### The minimum direct gaps of crystals that contain silicon

This table brings together 18 crystals that contain silicon and their minimum direct gaps. The numbers come from HSEsol calculations run in VASP. Before these calculations, all structures were relaxed with PBE. The mean atomic mass is fixed by the formula, so it is not a calculated result like the rest.

| crystal | structure | mean atomic mass (u) | minimum direct gap (eV) |
|---|---|---|---|
| SiSn | wurtzite | 73.4 | 0.63 |
| ZnIn6SiN8 | P3m1 | 55.9 | 0.81 |
| SiGe | P-6m2 | 50.4 | 0.78 |
| SiGe | R3m | 50.4 | 1.11 |
| Li4SiGeSe6 | Cm | 50.2 | 2.68 |
| HfSiO4 | P2 | 45.1 | 6.37 |
| Si3Ge | P-4m2 | 39.2 | 1.20 |
| ZnSiP2 | I-42d | 38.9 | 1.97 |
| HfSi2O6 | C222 | 36.7 | 6.82 |
| CrSi2 | P6_422 | 36.1 | 1.56 |
| Si5Ge | Pmma | 35.5 | 1.27 |
| Mg4HfSi2SnN8 | P1 | 35.2 | 3.93 |
| Si2SnO6 | C222 | 30.1 | 4.91 |
| BaTiSi3O9 | P-6c2 | 29.5 | 4.79 |
| TiSiN2O | Cc | 24.0 | 3.66 |
| TiSiO4 | Pmma | 23.3 | 4.91 |
| Si3N4 | P6_3/m | 20.0 | 5.84 |
| SiO2 | rutile | 20.0 | 7.15 |

Of all the crystals in the table, SiO2 has the largest minimum direct gap at 7.15 eV, while SiSn has the smallest minimum direct gap at 0.63 eV. On the whole, crystals with a larger minimum direct gap have a lower mean atomic mass, though not every pair follows this. HfSiO4 goes against this: its minimum direct gap is larger than that of TiSiN2O (6.37 eV against 3.66 eV), yet its mean atomic mass is higher (45.1 u against 24.0 u). On average, the minimum direct gap is 5.52 eV for the 7 crystals that contain oxygen and 1.98 eV for the rest.